Listed here are 9 crystals of space group Cm with their band gaps, calculated at the RPBE level using SIESTA 5.4.2. I took the structures from an earlier relaxation with PBE. The column of mean atomic masses is derived from the formulas alone. With RPBE, calculated band gaps tend to be smaller than the measured values.

```json
[
  {"crystal": "Si3Ge2", "mean atomic mass (u)": 45.9, "band gap (eV)": 0.60},
  {"crystal": "Al2Ga2As3N", "mean atomic mass (u)": 54.0, "band gap (eV)": 0.49},
  {"crystal": "Zr2Hf4C3N3", "mean atomic mass (u)": 81.2, "band gap (eV)": 0.00},
  {"crystal": "Ta2WMo2", "mean atomic mass (u)": 147.5, "band gap (eV)": 0.00},
  {"crystal": "SiGeN2O", "mean atomic mass (u)": 28.9, "band gap (eV)": 3.75},
  {"crystal": "TiTa2Co8Ir", "mean atomic mass (u)": 89.5, "band gap (eV)": 0.00},
  {"crystal": "Al2Ga2AsP2N", "mean atomic mass (u)": 43.0, "band gap (eV)": 1.04},
  {"crystal": "ZnBe5O6", "mean atomic mass (u)": 17.2, "band gap (eV)": 4.21},
  {"crystal": "Y2SiGeO7", "mean atomic mass (u)": 35.5, "band gap (eV)": 4.58}
]
```

Crystals with a larger band gap mostly have a lower mean atomic mass. The tendency does not hold for Y2SiGeO7 and SiGeN2O. The band gap is 4.58 eV for Y2SiGeO7 and 3.75 eV for SiGeN2O, so it is larger for Y2SiGeO7, whereas the mean atomic mass of Y2SiGeO7 (35.5 u) is higher than that of SiGeN2O (28.9 u). The 3 crystals that contain oxygen have a mean band gap of 4.18 eV, and the others one of 0.35 eV.